**Sheets that contain cadmium: computed band gap and layer spacing**

The table lists the band gap and layer spacing of 6 sheets that contain cadmium, which we calculate with rev-vdW-DF2 in Quantum ESPRESSO.

| crystal | form | band gap (eV) | layer spacing (Å) |
|---|---|---|---|
| CdSiTe2Se | 2 layers | 0.0 | 10.273 |
| CdPSe3 | 2 layers | 1.2 | 6.712 |
| CdI2 | 3 layers | 2.2 | 6.865 |
| CdBr2 | parallel, Br over Br | 3.0 | 7.005 |
| CdCl2 | parallel, Cl over Cd | 3.6 | 5.886 |
| CdSiCl6 | 2 layers | 3.6 | 5.694 |

The layer spacing is largest for CdSiTe2Se, at 10.273 Å, and smallest for CdSiCl6, at 5.694 Å. Crystals with a larger band gap mostly have a smaller layer spacing. CdBr2 departs from this tendency. Its band gap is larger than that of CdPSe3 (3.0 eV against 1.2 eV), but its layer spacing is larger (7.005 Å against 6.712 Å).